Here we look at 16 crystals that contain strontium. Their maximum atomic spin moment and density of states near the Fermi level were calculated with SCAN, using VASP, and are given in the table. The structures we used were relaxed beforehand with a different method, PBE. Only the mean atomic mass is not a calculated result here. It follows from the formula alone.

| crystal | max. spin moment of an atom (μB) | mean atomic mass (u) | DOS within 0.2 eV of the Fermi level (states/eV per atom) |
|---|---|---|---|
| SrCoO3 (cubic perovskite) | 2.2 | 38.9 | 0.62 |
| Sr2VO4 (I4/mmm) | 1.0 | 41.5 | 0.30 |
| Sr2ZrRuO6 (I4/m) | 0.0 | 46.4 | 0.74 |
| Sr2NbRuO6 (I4/m) | 0.8 | 46.5 | 0.31 |
| SrRuO3 (I4/mcm) | 1.4 | 47.3 | 0.25 |
| SrRuO3 (Imma) | 0.0 | 47.3 | 1.08 |
| SrRuO3 (cubic perovskite) | 1.4 | 47.3 | 0.23 |
| Sr2RuSnO6 (C2/m) | 1.4 | 49.1 | 0.41 |
| Sr2RuSnO6 (P4/mmm) | 1.4 | 49.1 | 0.19 |
| SrMnSi2 (I4/mmm) | 2.7 | 49.7 | 0.57 |
| BaSrRu2O6 (Imm2) | 1.4 | 52.3 | 0.24 |
| Sr2RuPbO6 (I4/m) | 0.0 | 58.0 | 0.99 |
| SrCr2As2 (I4/mmm) | 3.2 | 68.3 | 0.59 |
| BaSrCrBiSe6 (F-43m) | 2.9 | 96.0 | 0.67 |
| BaSrFeBiSe6 (F-43m) | 3.2 | 96.4 | 0.51 |
| SrMnPb2 (I4/mmm) | 4.1 | 139.2 | 0.50 |

The highest density of states near the Fermi level we found belongs to SrRuO3 (Imma), at 1.08 states/eV per atom. The lowest belongs to Sr2RuSnO6 (P4/mmm), at 0.19 states/eV per atom. In this table we could not see any clear relation between the maximum atomic spin moment and the density of states near the Fermi level.